This page collects calculated linear thermal expansion coefficient at 300 K, formation energy and shear modulus for 8 crystals of space group P-43m. The calculations used PBE in VASP.

| crystal | linear thermal expansion at 300 K (×10⁻⁶/K) | formation energy (eV/atom) | shear modulus (GPa) |
|---|---|---|---|
| Al4Sb3P | 4.8 | -0.2315 | 32.2 |
| Al4SbP3 | 4.2 | -0.4516 | 41.0 |
| Si7Ge | 3.5 | 0.0100 | 61.0 |
| Si7C | 2.8 | 0.1716 | 72.6 |
| Al3BN4 | 3.8 | -1.1296 | 145.5 |
| Si3C5 | 2.8 | 0.1500 | 216.7 |
| AlB3N4 | 2.8 | -0.9578 | 238.8 |
| SiC7 | 2.0 | 0.4149 | 336.4 |

The linear thermal expansion coefficient at 300 K ranges from 2.0 ×10⁻⁶/K for SiC7 to 4.8 ×10⁻⁶/K for Al4Sb3P. In this table, the linear thermal expansion coefficient at 300 K tends to drop as the shear modulus rises.

Al3BN4 breaks the pattern when set beside Si7Ge. Its shear modulus is higher (145.5 GPa against 61.0 GPa). Its linear thermal expansion coefficient at 300 K, however, is larger (3.8 ×10⁻⁶/K against 3.5 ×10⁻⁶/K). Among the entries, 3 contain carbon. Their linear thermal expansion coefficient at 300 K averages 2.5 ×10⁻⁶/K, while the other crystals average 3.8 ×10⁻⁶/K.